Calculated defect formation energy, maximum shift of a host atom and outward shift of the neighbours of nitrogen vacancies in crystals that contain nitrogen

MACE calculations at the MACE-MPA-0+D3(BJ) level were carried out for 13 nitrogen vacancies in crystals that contain nitrogen, and the resulting defect formation energy, maximum shift of a host atom and outward shift of the neighbours are tabulated below.

| crystal | crystal structure | defect | defect formation energy (eV) | max. shift of a host atom (Å) | mean outward shift of neighbours (Å) |
|---|---|---|---|---|---|
| ZnAl6SiN8 | Pm | N vacancy (site 6 of 6), cell of 31 atoms | 5.699 | 0.16 | -0.085 |
| Ge2SiN4 | R3m | N vacancy (site 3 of 4), cell of 27 atoms | 3.957 | 0.04 | -0.021 |
| AlGaInN3 | Imm2 | N vacancy (next to 2 Ga and 2 In), cell of 29 atoms | 1.898 | 0.25 | -0.090 |
| ScAl2In3N6 | P3m1 | N vacancy (site 6 of 6), cell of 35 atoms | 0.705 | 0.19 | -0.168 |
| Al2GaN3 | P3m1 | N vacancy (site 5 of 6), cell of 47 atoms | 5.613 | 0.09 | -0.061 |
| Y2Sc3AlN6 | C2/m | N vacancy (site 1 of 2), cell of 35 atoms | 3.001 | 0.27 | 0.116 |
| Mg2SiGeN4 | Pc | N vacancy (site 3 of 4), cell of 31 atoms | 3.535 | 0.27 | -0.080 |
| Sc3In2N5 | C2/m | N vacancy (next to 3 In and 3 Sc), cell of 29 atoms | 2.316 | 0.13 | 0.015 |
| Si3N4 | P31c | N vacancy (site 2 of 4), cell of 27 atoms | 2.719 | 0.09 | -0.094 |
| Sc3Al2N5 | C2/m | N vacancy (site 1 of 3), cell of 29 atoms | 3.619 | 0.19 | 0.108 |
| Al2Ga3InN6 | Cm | N vacancy (next to 2 Al and 2 Ga), cell of 35 atoms | 4.333 | 0.22 | -0.048 |
| Si4GeSnN8 | Pm | N vacancy (site 1 of 8), cell of 27 atoms | 2.021 | 0.54 | -0.120 |
| AlAuC2N4 | C2/m | N vacancy (site 1 of 2), cell of 23 atoms | 1.432 | 0.62 | 0.152 |

No clear relation between the defect formation energy and the outward shift of the neighbours is apparent in this table. The outward shift of the neighbours ranges from -0.168 Å for the N vacancy in ScAl2In3N6 to 0.152 Å for the N vacancy in AlAuC2N4. Only neutral defects are considered, and the energies are stated for exchange of atoms with the pure elements.